This table shows the density of states near the Fermi level, mean nearest-neighbour distance and band gap of 12 single layers that contain tellurium. None of the values is measured: all were calculated in VASP with r2SCAN.

| crystal | DOS within 0.2 eV of the Fermi level (states/eV per atom) | mean nearest-neighbour distance (Å) | band gap (eV) |
|---|---|---|---|
| HfWTe2Se2 | 0.6 | 2.644 | 0.00 |
| TiMoTe2Se2 | 0.5 | 2.591 | 0.00 |
| NbMoTeSe3 | 0.5 | 2.583 | 0.00 |
| TaMo3Te8 | 0.5 | 2.738 | 0.00 |
| VWTe4 | 0.4 | 2.716 | 0.00 |
| SiSnTe | 0.4 | 2.895 | 0.00 |
| CuSnBi4Te8 | 0.3 | 2.956 | 0.00 |
| Na3Ga3Te2Se4 | 0.3 | 2.551 | 0.00 |
| In2Te3 | 0.3 | 2.932 | 0.00 |
| Ga2TeSe2 | 0.2 | 2.624 | 0.00 |
| Ga3Hg3Te2Se4 | 0.2 | 2.525 | 0.00 |
| Sn4Te5Se3 | 0.2 | 2.826 | 0.00 |

The mean nearest-neighbour distance of CuSnBi4Te8, 2.956 Å, is the largest in the table, while that of Ga3Hg3Te2Se4, 2.525 Å, is the smallest. The density of states near the Fermi level and the mean nearest-neighbour distance seem to vary independently of each other in this table.